**Computed lattice parameter a and formation energy of crystals of space group P321 that contain fluorine**

The values of lattice parameter a and formation energy shown here for 9 crystals of space group P321 that contain fluorine come from PBE+U calculations carried out in VASP. The mean atomic mass is not a calculated result. It follows directly from the chemical formula.

```
crystal	mean atomic mass (u)	a (Å)	formation energy (eV/atom)
NaAlNiF6	24.74	8.77	-3.17
LiTiMnF6	24.86	8.85	-3.32
Na2LiFe6F18	27.04	9.05	-2.73
MnGaHgF6	48.80	9.52	-2.46
Li6Mn2GeF18	20.97	8.54	-2.94
NaMn2F6	27.43	9.27	-2.90
MnCoAgF6	37.30	9.32	-2.23
NaMnAlF6	24.32	8.93	-3.41
MnFeAgF6	36.96	9.31	-2.46
```

The lattice parameter a ranges from 8.54 Å for Li6Mn2GeF18 up to 9.52 Å for MnGaHgF6. Broadly speaking, crystals whose lattice parameter a is larger mostly have a higher mean atomic mass too.

One exception is NaMnAlF6 against NaAlNiF6: NaMnAlF6 has the larger lattice parameter a (8.93 Å against 8.77 Å), yet its mean atomic mass is lower, at 24.32 u compared with 24.74 u. The 3 crystals that contain lithium have a mean lattice parameter a of 8.81 Å, compared with 9.19 Å for the rest.